**Electron–phonon coupling constant, c-axis phonon-limited resistivity at 300 K, bulk modulus and longitudinal speed of sound for a set of crystals of space group P-62m**

For 9 crystals of space group P-62m I computed electron–phonon coupling constant, c-axis phonon-limited resistivity at 300 K, bulk modulus and longitudinal speed of sound at the PBEsol level in the unnamed code. The table gives the values.

| crystal | electron–phonon coupling λ | c-axis phonon-limited resistivity at 300 K (μΩ cm) | bulk modulus (GPa) | longitudinal speed of sound (km/s) |
|---|---|---|---|---|
| ZrTiSi | 0.210 | 18 | 146.47 | 7.001 |
| Pt5Mo | 0.549 | 79 | 296.73 | 4.494 |
| Zr3Al3Cu2Pd | 0.288 | 36 | 138.15 | 6.004 |
| Zr3Al3Cu2Rh | 0.423 | 41 | 141.17 | 5.950 |
| Al2Ir | 0.189 | 17 | 183.39 | 5.542 |
| Cu2Si | 0.324 | 16 | 154.66 | 5.302 |
| ZrTiGe | 0.192 | 18 | 141.42 | 6.176 |
| HfTiSi | 0.171 | 13 | 152.79 | 5.759 |
| Zr3Al3PdIr2 | 0.541 | 21 | 166.59 | 5.128 |

- I find the highest bulk modulus for Pt5Mo (296.73 GPa) and the lowest for Zr3Al3Cu2Pd (138.15 GPa).
- On the whole, a higher bulk modulus goes with a lower longitudinal speed of sound in this table.
- An exception is ZrTiSi: its bulk modulus (146.47 GPa) is higher than that of Zr3Al3Cu2Pd (138.15 GPa), yet its longitudinal speed of sound (7.001 km/s) is higher than that of Zr3Al3Cu2Pd (6.004 km/s).
- Averaged over the 5 crystals that contain zirconium, the bulk modulus is 146.76 GPa, against 196.89 GPa for the remaining ones.